The following table gathers 9 films with (110) faces, together with their mean nearest-neighbour distance and electron affinity as calculated at the LDA level in CP2K 2026.2.

| crystal | crystal structure | film | mean nearest-neighbour distance (Å) | electron affinity (eV) |
|---|---|---|---|---|
| ScAsO4(110) | I4_1/amd | 7.1 Å | 1.7636 | 4.7 |
| TiO2(110) | rutile | 13.0 Å | 1.8516 | 5.7 |
| GaN(110) | zinc blende | 9.7 Å | 1.8959 | 4.5 |
| ZnO(110) | zinc blende | 8.0 Å | 1.9013 | 5.0 |
| MgO(110) | zinc blende | 9.6 Å | 1.9292 | 2.9 |
| GaSb(110) | zinc blende | 4.3 Å | 2.5779 | 4.0 |
| InAs(110) | zinc blende | 10.8 Å | 2.6059 | 4.3 |
| SnSe(110) | rock salt | 8.4 Å | 2.7411 | 4.2 |
| Na2Se(110) | antifluorite | 9.7 Å | 2.8258 | 2.9 |

There is a general tendency in the table for the electron affinity to decrease as the mean nearest-neighbour distance increases. Not every pair follows the trend. Compare SnSe(110) and MgO(110): the mean nearest-neighbour distance is 2.7411 Å for SnSe(110) and 1.9292 Å for MgO(110), while the electron affinity is 4.2 eV and 2.9 eV, so here the electron affinity is larger for the crystal whose mean nearest-neighbour distance is larger.

Of all the crystals here, Na2Se(110) has the largest mean nearest-neighbour distance (2.8258 Å), while ScAsO4(110) has the smallest (1.7636 Å). GaN(110) and MgO(110) have nearly equal mean nearest-neighbour distances, 1.8959 Å and 1.9292 Å, yet quite different electron affinities, 4.5 eV and 2.9 eV.